**Point defects in crystals that contain manganese and their maximum gap near the Fermi level, maximum atomic spin moment and distance to the site's neighbours**

For 12 point defects in crystals that contain manganese, the maximum gap near the Fermi level, maximum atomic spin moment and distance to the site's neighbours given below were obtained from PBE calculations carried out in the unnamed code.

| crystal | crystal structure | defect | max. gap near the Fermi level (eV) | max. spin moment of an atom (μB) | mean distance to neighbours (Å) |
|---|---|---|---|---|---|
| Li2Mn3CdO8 | R-3m | Be-doped, cell of 28 atoms | 0.83 | 2.42 | 1.62 |
| SrMn2O4 | I4_1/a | Fe-doped, cell of 28 atoms | 0.41 | 2.97 | 1.84 |
| MnAlO3 | P-1 | N-doped, cell of 30 atoms | 0.66 | 3.09 | 1.91 |
| MnAl2O4 | spinel | Ga-doped, cell of 28 atoms | 1.98 | 3.87 | 2.02 |
| MnS | Cmc2_1 | Se-doped, cell of 32 atoms | 1.40 | 3.87 | 2.51 |
| MnZnS2 | Cm | Mg-doped, cell of 32 atoms | 1.28 | 3.91 | 2.45 |
| TiMn2SnO6 | R3 | Sc-doped, cell of 40 atoms | 0.73 | 4.03 | 2.14 |
| Rb2MnS2 | Ibam | Bi-doped, cell of 30 atoms | 0.47 | 4.08 | 2.85 |
| Cs2MnTe2 | C2/c | Ag-doped, cell of 30 atoms | 1.53 | 4.10 | 2.88 |
| CaMnF4 | I4/mcm | In-doped, cell of 24 atoms | 1.49 | 4.12 | 2.46 |
| MnSe | rock salt | Al-doped, cell of 28 atoms | 0.23 | 4.16 | 2.65 |
| MnBr2 | – | 25% Li, sheet | 1.26 | 4.19 | 2.71 |

Distance to the site's neighbours and maximum atomic spin moment are positively correlated in this set: crystals whose distance to the site's neighbours is larger mostly have a larger maximum atomic spin moment. Se-doped MnS and Sc-doped TiMn2SnO6 run counter to this tendency. With 2.51 Å, Se-doped MnS has a larger distance to the site's neighbours than Sc-doped TiMn2SnO6 with 2.14 Å, but a smaller maximum atomic spin moment: 3.87 μB compared with 4.03 μB.